## Melting point and band gap of crystals that contain lithium

This entry collects melting point and band gap of 6 crystals that contain lithium. We calculated everything with r2SCAN, using VASP. A machine-learned potential gave a first melting point, which was then corrected to r2SCAN. The column for mean atomic mass is just taken from the formula, no calculation involved.

```
crystal     structure  melting point (K)  band gap (eV)  mean atomic mass (u)
Li2O     antifluorite             1583.1          5.730                  10.0
LiBiS2           R-3m             1126.4          1.760                  70.0
LiAl            Fd-3m              974.6          0.000                  17.0
LiInTe2         I-42d              980.4          1.919                  94.2
LiBiSe2          R-3m             1068.7          1.389                  93.5
LiAlTe2         I-42d             1110.0          2.770                  72.3
```

Of all crystals in the table, Li2O has the highest melting point (1583.1 K) and LiAl the lowest melting point (974.6 K). On the whole, crystals with a higher melting point also have a larger band gap, though not every pair follows this. Compare LiBiS2 with LiInTe2: melting point is 1126.4 K and 980.4 K, band gap is 1.760 eV and 1.919 eV. So LiBiS2 has the higher melting point but the smaller band gap.